The following table gives ionisation energy and minimum direct gap for 11 films with (10-11) faces. Each value is a calculated one. The method is HSE06, and the program is the unnamed code.

\begin{tabular}{lrrrr}
\hline
crystal & crystal structure & film & ionisation energy (eV) & minimum direct gap (eV) \\
\hline
SrMg2As2(10-11) & P-3m1 & 6.8 Å & 4.240 & 2.18 \\
MgZn2N2(10-11) & P-3m1 & 7.7 Å & 4.423 & 1.44 \\
Si(10-11) & P6\_3/mmc & 13.2 Å, H-capped & 4.894 & 1.61 \\
CaSnO3(10-11) & R-3 & 13.6 Å & 6.050 & 3.81 \\
Hf2CN4(10-11) & P-3m1 & 14.2 Å & 6.231 & 3.88 \\
MgGeO3(10-11) & R-3 & 4.1 Å & 6.397 & 4.73 \\
Sc6TeO12(10-11) & R-3 & 11.8 Å & 7.188 & 4.76 \\
ZnGeO3(10-11) & R-3 & 4.1 Å & 7.397 & 4.06 \\
TiZnO3(10-11) & R-3 & 8.4 Å & 7.727 & 4.60 \\
SrTa2O6(10-11) & P-31m & 10.4 Å & 8.168 & 6.08 \\
ZrGe2O6(10-11) & P-31m & 12.4 Å & 8.242 & 5.09 \\
\hline
\end{tabular}

Crystals with a larger minimum direct gap mostly have a higher ionisation energy as well. MgGeO3(10-11) and ZnGeO3(10-11) break the pattern. The minimum direct gap is 4.73 eV for MgGeO3(10-11) and 4.06 eV for ZnGeO3(10-11). The ionisation energy is 6.397 eV for MgGeO3(10-11) and 7.397 eV for ZnGeO3(10-11), so that of MgGeO3(10-11) is lower. Sc6TeO12(10-11) and TiZnO3(10-11) also break the trend. Sc6TeO12(10-11) has the larger minimum direct gap, 4.76 eV compared with 4.60 eV. But its ionisation energy, 7.188 eV, is lower than the 7.727 eV of TiZnO3(10-11).